Listed below are 13 crystals that contain sulfur together with their effective electron mass and band gap, as calculated in VASP 6.6.1 at the TASK level. The geometries used here come from an earlier relaxation with r2SCAN. Bear in mind that the mean atomic mass is a property of the formula alone and not an output of the calculations.

| crystal | structure | mean atomic mass (u) | electron mass (mₑ) | band gap (eV) |
|---|---|---|---|---|
| MgCd2Se2S | P3m1 | 73 | 0.25 | 1.4 |
| In2Se2S | Imm2 | 84 | 0.24 | 2.0 |
| K3AsS4 | I-42m | 40 | 2.82 | 3.3 |
| TeSO6 | R-3 | 32 | 0.63 | 2.3 |
| Ag3AsS4 | I-42m | 66 | 0.24 | 1.3 |
| Zn3HgS4 | P3m1 | 66 | 0.24 | 2.1 |
| MgPb2Se2S | P3m1 | 105 | 0.30 | 1.3 |
| AlAuS2 | I-42d | 72 | 0.25 | 2.0 |
| ZrSnS4 | I-4 | 56 | 0.68 | 2.2 |
| Mg2Zn3TeS4 | R3m | 50 | 0.27 | 1.7 |
| Ag4SiGeS6 | P1 | 60 | 0.31 | 1.9 |
| AlPS4 | I-4 | 31 | 0.88 | 3.4 |
| HfSnS4 | I-4 | 71 | 0.64 | 2.4 |

The band gap and the effective electron mass tend to rise together: a larger band gap mostly goes with a larger effective electron mass. The trend does not hold for In2Se2S and MgPb2Se2S. Although the band gap of In2Se2S is larger (2.0 eV against 1.3 eV), its effective electron mass of 0.24 mₑ is smaller than the 0.30 mₑ of MgPb2Se2S.